A table of crystals of space group P3_121 with mean nearest-neighbour distance and elastic constant C13

The mean nearest-neighbour distance and elastic constant C13 below are computed values. We got them with PBEsol in VASP, for 9 crystals of space group P3_121.

```
crystal  mean nearest-neighbour distance (Å)  C13 (GPa)
Te                                     2.911       33.8
Se                                     2.443       28.6
TiO2                                   1.808       24.9
BeCl2                                  2.025       12.9
B2S3                                   1.805       12.9
BeH2                                   1.430       12.0
InPO4                                  1.629        8.7
S                                      2.069        7.0
BeF2                                   1.552        3.6
```

The mean nearest-neighbour distance runs from 1.430 Å for BeH2 up to 2.911 Å for Te. Put the elastic constant C13 next to the mean nearest-neighbour distance. Mostly, when one goes up, so does the other. But look at B2S3 and S. B2S3 has the higher elastic constant C13, 12.9 GPa against 7.0 GPa. Yet its mean nearest-neighbour distance is smaller: 1.805 Å against 2.069 Å.